Results for crystals of two elements: static permittivity and band gap

This table contains 9 crystals of two elements. Their static permittivity and band gap were not taken from experiment but calculated with PBEsol in the unnamed plane-wave code. No calculation is required for the mean atomic mass, which is fixed by the formula.

```
crystal            static relative permittivity  band gap (eV)  mean atomic mass (u)
CaCl2 (Pnma)                               13.7            5.0                  37.0
LiI (rock salt)                            14.1            4.3                  66.9
PbF2 (Pnma)                                37.7            4.2                  81.7
BaBr2 (Pnma)                               10.9            4.1                  99.0
MgS (NiAs type)                            13.6            3.3                  28.2
SeO2 (P2_12_12_1)                          13.6            3.2                  37.0
SrO2 (Cmcm)                                 7.0            2.6                  39.9
BaH2 (Pnma)                                10.6            2.5                  46.4
AlS (Pnnm)                                  9.0            1.8                  29.5
```

A tendency is seen for the static permittivity to be higher where the band gap is larger. One deviation is found for CaCl2 and PbF2. The band gap is 5.0 eV for CaCl2 and 4.2 eV for PbF2, while the static permittivity is 13.7 and 37.7, so the static permittivity of CaCl2 is lower despite its larger band gap. Among the listed crystals, the static permittivity of PbF2 is highest and that of SrO2 is lowest, with 37.7 and 7.0 respectively.